The table lists the band gaps of 17 crystals that contain indium, calculated with LAK in VASP. The geometries come from a prior relaxation with LDA. Unlike the calculated columns, the mean atomic mass comes from the formula.

```json
[
  {"crystal": "MgIn2GeO6 (P-6m2)", "mean atomic mass (u)": 42.26, "band gap (eV)": 0.6},
  {"crystal": "GaInAs2 (R3m)", "mean atomic mass (u)": 83.60, "band gap (eV)": 0.7},
  {"crystal": "AlGa2InAs4 (Cm)", "mean atomic mass (u)": 72.62, "band gap (eV)": 1.4},
  {"crystal": "Al2InSb2As (I-4m2)", "mean atomic mass (u)": 81.20, "band gap (eV)": 1.1},
  {"crystal": "AlInAs2 (R3m)", "mean atomic mass (u)": 72.91, "band gap (eV)": 1.7},
  {"crystal": "In2CdS4 (spinel)", "mean atomic mass (u)": 67.18, "band gap (eV)": 2.6},
  {"crystal": "In3Au2Pd2Sn (Amm2)", "mean atomic mass (u)": 133.74, "band gap (eV)": 0.0},
  {"crystal": "AlGa2InSb4 (Cm)", "mean atomic mass (u)": 96.04, "band gap (eV)": 0.7},
  {"crystal": "GaInS3 (Cm)", "mean atomic mass (u)": 56.14, "band gap (eV)": 2.0},
  {"crystal": "AlGaIn2O6 (Cm)", "mean atomic mass (u)": 42.23, "band gap (eV)": 2.8},
  {"crystal": "In2IBr (Cm)", "mean atomic mass (u)": 109.11, "band gap (eV)": 1.0},
  {"crystal": "In5Sb4As (P4/mmm)", "mean atomic mass (u)": 113.61, "band gap (eV)": 0.0},
  {"crystal": "AlGa2InP4 (Cm)", "mean atomic mass (u)": 50.64, "band gap (eV)": 2.0},
  {"crystal": "VInPb2O6 (Amm2)", "mean atomic mass (u)": 67.62, "band gap (eV)": 2.5},
  {"crystal": "Y2AlGa2InN6 (P1)", "mean atomic mass (u)": 45.26, "band gap (eV)": 3.1},
  {"crystal": "Y6GaInN8 (C2/m)", "mean atomic mass (u)": 51.88, "band gap (eV)": 1.4},
  {"crystal": "InAuSn2 (P-3m1)", "mean atomic mass (u)": 137.30, "band gap (eV)": 0.0}
]
```

Going down the group, the band gap falls at each step: AlGa2InP4 2.0 eV, AlGa2InAs4 1.4 eV, AlGa2InSb4 0.7 eV. In most cases, the higher the mean atomic mass, the smaller the band gap. AlInAs2 runs against this trend: its mean atomic mass is higher than that of MgIn2GeO6 (72.91 u against 42.26 u), yet its band gap is larger (1.7 eV against 0.6 eV). Averaged over the 3 crystals that contain antimony, the band gap is 0.6 eV, against 1.6 eV for the rest. MgIn2GeO6 and AlGaIn2O6 nearly match in mean atomic mass (42.26 u, 42.23 u) but not in band gap (0.6 eV, 2.8 eV).

Such calculations leave open whether all of these crystals can be made. Several are so far only on paper.